The table lists density and volume per atom for 19 crystals that contain calcium, calculated with PBEsol in VASP. Mean atomic mass: obtained from the formula, not computed.

| crystal | mean atomic mass (u) | density (g/cm³) | volume per atom (Å³) |
|---|---|---|---|
| CaH12Br2O6 (P321) | 14.7 | 2.4 | 10.4 |
| CaMgO2 (P3m1) | 24.1 | 2.7 | 14.6 |
| CaAl2 (I4/mmm) | 31.3 | 2.4 | 21.6 |
| CaZnO2 (R3m) | 34.4 | 3.9 | 14.5 |
| Ca3NbO4 (Pm-3m) | 34.6 | 4.6 | 12.4 |
| Ca3BiPO8 (R3m) | 37.6 | 4.6 | 13.6 |
| Ca3WO6 (P2_1/c) | 40.0 | 5.2 | 12.8 |
| Na2CaYCuS4 (P-42m) | 40.8 | 2.7 | 24.6 |
| CaNb2PbO6 (Amm2) | 52.9 | 6.9 | 12.7 |
| Ca4Li2CdHg (R-3m) | 60.9 | 3.7 | 27.1 |
| SrCa2As2 (P-3m1) | 63.5 | 3.5 | 29.8 |
| Ca2AuC (Cmcm) | 72.3 | 5.9 | 20.3 |
| RbCaSb (P4/nmm) | 82.4 | 3.4 | 39.8 |
| CaCu2PbSe4 (I-4) | 86.3 | 5.5 | 26.2 |
| BaCa (CsCl type) | 88.7 | 3.0 | 49.5 |
| CaSb2 (Cmcm) | 94.5 | 5.8 | 27.1 |
| CaLaIn2 (I4/mmm) | 102.2 | 6.0 | 28.4 |
| Ba3Ca3Hg4 (Amm2) | 133.5 | 6.3 | 35.2 |
| CaHgBi (P-62m) | 149.9 | 8.6 | 28.9 |

The 3 crystals that contain mercury have a mean density of 6.2 g/cm³, the remaining ones a mean of 4.3 g/cm³. Crystals with a higher density tend to have a higher mean atomic mass.

The tendency does not hold in every case. Compare Ca3WO6 and BaCa: the former has the higher density (5.2 g/cm³ against 3.0 g/cm³), but its mean atomic mass is lower (40.0 u against 88.7 u). Although the atoms of BaCa are heavier than those of Ca3WO6, BaCa has the lower density, because its volume per atom of 49.5 Å³ exceeds the 12.8 Å³ of Ca3WO6. Likewise, CaNb2PbO6 has a higher density than CaCu2PbSe4 (6.9 g/cm³ and 5.5 g/cm³), but a lower mean atomic mass (52.9 u and 86.3 u). Density is mean atomic mass over volume per atom. CaCu2PbSe4 has the heavier atoms, but they take up more room (26.2 Å³ against 12.7 Å³ for CaNb2PbO6), so CaCu2PbSe4 is less dense.